# Crystals that contain tin: density and mean nearest-neighbour distance

We calculated the density and mean nearest-neighbour distance for 17 crystals that contain tin, using PET-MAD-S 1.6 in UPET 0.3.1, and collected the results in the table that follows. The mean atomic mass is just the formula worked out, not something the calculations produce.

```
crystal        structure  mean atomic mass (u)  density (g/cm³)  mean nearest-neighbour distance (Å)
WGe4SnO8            P2/m                  51.5            5.948                                 1.97
TiSn3O8             Immm                  44.3            6.301                                 2.00
V2Sn              I4/mmm                  73.5            7.739                                 2.64
Cu2ZnSnS4            I-4                  54.9            4.589                                 2.32
MgZn3Si2Sn2N8         C2                  39.1            5.472                                 1.87
CuAuSn2             Imm2                 124.5            9.914                                 2.65
Ba3TiSn2O9         P-3m1                  56.1            6.822                                 2.19
Si7Sn               Cmm2                  39.4            2.843                                 2.39
Hf5CuSn3        P6_3/mcm                 145.8           11.950                                 2.80
CuSnBi2               Pm                 150.1            9.518                                 2.88
SnSb              P6/mmm                 120.2            7.092                                 3.07
SiGe6Sn             P3m1                  72.8            5.024                                 2.48
Si7Ge3Sn2             Cm                  54.3            3.939                                 2.42
Hf3SnSe8            C2/m                 107.2            7.006                                 2.63
Si3Sn9O16           C222                  50.3            5.821                                 1.92
GeSnPb2             P3m1                 151.4            7.118                                 2.80
CaSnTe2           P4/mmm                 103.5            5.311                                 3.19
```

There is a tendency here: where the mean nearest-neighbour distance is larger, the mean atomic mass is usually higher too. Compare CaSnTe2 with Hf5CuSn3. The mean nearest-neighbour distance is larger for CaSnTe2 (3.19 Å against 2.80 Å), but the mean atomic mass of CaSnTe2 is lower (103.5 u against 145.8 u). Likewise, if you compare Si7Sn with WGe4SnO8, you find that the mean nearest-neighbour distance of Si7Sn is larger, at 2.39 Å versus 1.97 Å, but the mean atomic mass of Si7Sn (39.4 u) is lower than that of WGe4SnO8 (51.5 u). The mean nearest-neighbour distance of V2Sn is 2.64 Å and that of CuAuSn2 is 2.65 Å, about the same. Their mean atomic masses, though, come out quite different: 73.5 u and 124.5 u.